Here we list gap between filled and empty levels, maximum atomic spin moment and distance to the site's neighbours for 6 point defects in crystals that contain iodine. The calculations used PBEsol and were run in GPAW.

\begin{tabular}{lrrrrr}
\hline
crystal & crystal structure & defect & gap between filled and empty levels (eV) & max. spin moment of an atom (μB) & mean distance to neighbours (Å) \\
\hline
CaMgAsI & Pmm2 & Ge-doped, cell of 32 atoms & 0.515 & 0.14 & 2.713 \\
CdI2 & – & 4.17\% S, sheet & 0.168 & 0.35 & 2.583 \\
LiI & wurtzite & Se-doped, cell of 36 atoms & 0.350 & 0.31 & 2.598 \\
Li4PbSe2I2 & P4/mmm & 12.5\% Sb & 0.086 & 0.19 & 2.671 \\
Cs2IBr & I4/mmm & Se-doped, −0.8\% biaxial strain in the (001) plane, cell of 32 atoms & 0.000 & 0.33 & 3.803 \\
Rb2IBr & P4/mmm & S-doped, cell of 32 atoms & 0.000 & 0.42 & 3.397 \\
\hline
\end{tabular}

Sorting by maximum atomic spin moment roughly reverses the order by gap between filled and empty levels. Crystals with a larger maximum atomic spin moment mostly have a smaller gap between filled and empty levels. Compare CdI2 with 4.17% S and Li4PbSe2I2 with 12.5% Sb. CdI2 with 4.17% S has the larger maximum atomic spin moment, 0.35 μB against 0.19 μB. But its gap between filled and empty levels is larger, 0.168 eV against 0.086 eV.